The table lists the distance to the site's neighbours and change in volume per atom of 12 tin-doped crystals, calculated with PBE in GPAW.

```json
[
  {"crystal": "B2TeS2", "crystal structure": "I4_1md", "defect": "Sn-doped, cell of 30 atoms", "mean distance to neighbours (Å)": 2.6277, "change in volume (%)": 8.850},
  {"crystal": "Si2GeN4", "crystal structure": "Pm", "defect": "Sn-doped, cell of 28 atoms", "mean distance to neighbours (Å)": 1.9984, "change in volume (%)": 3.992},
  {"crystal": "Ga4InAs5", "crystal structure": "R3m", "defect": "Sn-doped, cell of 30 atoms", "mean distance to neighbours (Å)": 2.6885, "change in volume (%)": 2.273},
  {"crystal": "CdPtF6", "crystal structure": "R-3", "defect": "Sn-doped, cell of 32 atoms", "mean distance to neighbours (Å)": 1.9916, "change in volume (%)": 2.232},
  {"crystal": "GaInAs2", "crystal structure": "P-4m2", "defect": "Sn-doped, cell of 32 atoms", "mean distance to neighbours (Å)": 2.6992, "change in volume (%)": 2.152},
  {"crystal": "GaAl3As4", "crystal structure": "P-4m2", "defect": "Sn-doped, cell of 32 atoms", "mean distance to neighbours (Å)": 2.6925, "change in volume (%)": 2.088},
  {"crystal": "CsCu4As3", "crystal structure": "P4/mmm", "defect": "Sn-doped, cell of 32 atoms", "mean distance to neighbours (Å)": 2.7324, "change in volume (%)": 2.083},
  {"crystal": "GaInTe2", "crystal structure": "R-3m", "defect": "Sn-doped, cell of 28 atoms", "mean distance to neighbours (Å)": 3.1081, "change in volume (%)": 1.800},
  {"crystal": "Al2AsP", "crystal structure": "P3m1", "defect": "Sn-doped, cell of 36 atoms", "mean distance to neighbours (Å)": 2.6117, "change in volume (%)": 1.461},
  {"crystal": "HfTa2AlC2", "crystal structure": "P-6m2", "defect": "Sn-doped, cell of 36 atoms", "mean distance to neighbours (Å)": 3.0666, "change in volume (%)": 0.949},
  {"crystal": "AlAs", "crystal structure": "I-4m2", "defect": "Sn-doped, +1.5% biaxial strain in the (001) plane, cell of 54 atoms", "mean distance to neighbours (Å)": 2.6291, "change in volume (%)": 0.512},
  {"crystal": "K3SbSe4", "crystal structure": "R3c", "defect": "Sn-doped, cell of 32 atoms", "mean distance to neighbours (Å)": 2.5649, "change in volume (%)": -0.141}
]
```

The table shows no clear relation between the distance to the site's neighbours and the change in volume per atom. Sn-doped GaInTe2 tops the table in distance to the site's neighbours with 3.1081 Å. Sn-doped CdPtF6 sits at the bottom with 1.9916 Å.